For 11 crystals of space group Pm, the maximum zone-centre phonon frequency without LO shift and longitudinal speed of sound were computed with PET-OMat-S in UPET, and the results appear in the table.

| crystal | max. phonon at Γ, no LO shift (cm⁻¹) | longitudinal speed of sound (km/s) |
|---|---|---|
| ScAl2InN4 | 691.55 | 7.58 |
| ZrHfCN | 648.73 | 6.72 |
| Ti3NiPd4Si8 | 455.27 | 5.68 |
| Ni4PdPt3Si8 | 445.04 | 5.31 |
| Hf2TiNiSi4 | 443.09 | 4.75 |
| ZrNi2PdSi4 | 438.90 | 5.77 |
| Ti3Co2Pt2Si | 372.37 | 4.91 |
| MnAl5Co2AuPt | 358.86 | 4.93 |
| Mg3Zn2Cd3Se8 | 295.74 | 3.97 |
| ScNbNi2 | 241.68 | 5.22 |
| CsBaSb4 | 161.62 | 2.50 |

Crystals with a higher longitudinal speed of sound mostly had a higher maximum zone-centre phonon frequency without LO shift as well. The tendency did not hold for ScNbNi2 and Hf2TiNiSi4. Although ScNbNi2 had the higher longitudinal speed of sound, 5.22 km/s against 4.75 km/s, its maximum zone-centre phonon frequency without LO shift was lower (241.68 cm⁻¹ against 443.09 cm⁻¹). ZrNi2PdSi4 and Ni4PdPt3Si8 likewise went against the trend. With 5.77 km/s, ZrNi2PdSi4 had a higher longitudinal speed of sound than Ni4PdPt3Si8 with 5.31 km/s, while the maximum zone-centre phonon frequency without LO shift of ZrNi2PdSi4, 438.90 cm⁻¹, was lower than that of Ni4PdPt3Si8, 445.04 cm⁻¹. At one end of the range was ScAl2InN4, with a longitudinal speed of sound of 7.58 km/s. At the other was CsBaSb4, with 2.50 km/s.